Defect formation energy and gap between filled and empty levels of point defects in crystals that contain antimony

For 6 point defects in crystals that contain antimony I calculated the defect formation energy and gap between filled and empty levels with PBE in GPAW 26.7.0. The results are in the table that follows.

```
crystal      crystal structure                                                defect  defect formation energy (eV)  gap between filled and empty levels (eV)
Al3In2Sb5                  R3m     In-on-Al antisite (site 1 of 3), cell of 30 atoms                           0.0                                       0.2
Al2SbAs                  P-4m2                   Sb-on-As antisite, cell of 32 atoms                           0.6                                       1.0
In4SbAs2P                  R3m            As vacancy (site 2 of 2), cell of 31 atoms                           2.2                                       0.0
Sb2As2Te5Se                 Cm                     As interstitial, cell of 31 atoms                           1.2                                       0.0
AlGaSbAs                   R3m                   Ga-on-Al antisite, cell of 28 atoms                           0.2                                       0.1
AlGaIn2Sb4                Pmm2  Sb vacancy (next to 2 Al and 2 In), cell of 31 atoms                           2.7                                       0.0
```

The data show an inverse link between defect formation energy and gap between filled and empty levels, although some crystals may not follow it. Not every crystal fits. Compared with the In-on-Al antisite in Al3In2Sb5, the Sb-on-As antisite in Al2SbAs has a higher defect formation energy (0.6 eV versus 0.0 eV) but a larger gap between filled and empty levels (1.0 eV versus 0.2 eV). Defect energies are given for neutral defects, with atoms exchanged with the pure elements.